Maximum shift of a host atom and maximum gap near the Fermi level for a set of lithium interstitials

Below are the calculated maximum shift of a host atom and maximum gap near the Fermi level of 8 lithium interstitials. All values were obtained with r2SCAN in GPAW.

| crystal | crystal structure | defect | max. shift of a host atom (Å) | max. gap near the Fermi level (eV) |
|---|---|---|---|---|
| AlAs | zinc blende | Li interstitial, cell of 55 atoms | 0.06 | 1.8 |
| In2AsP | R3m | Li interstitial, cell of 29 atoms | 0.07 | 0.5 |
| Al3AsP2 | Imm2 | Li interstitial, cell of 31 atoms | 0.07 | 1.8 |
| AlGa5As6 | Pm | Li interstitial, cell of 25 atoms | 0.08 | 1.2 |
| Ga5InAs6 | P3m1 | Li interstitial, cell of 37 atoms | 0.08 | 0.6 |
| Si6Ge | C2/m | Li interstitial, cell of 29 atoms | 0.09 | 0.7 |
| LiMgAs | half-Heusler | Li interstitial, cell of 25 atoms | 0.10 | 1.6 |
| Al5InAs6 | Cm | Li interstitial, cell of 25 atoms | 0.10 | 1.8 |

No consistent relation between the maximum shift of a host atom and the maximum gap near the Fermi level is apparent here.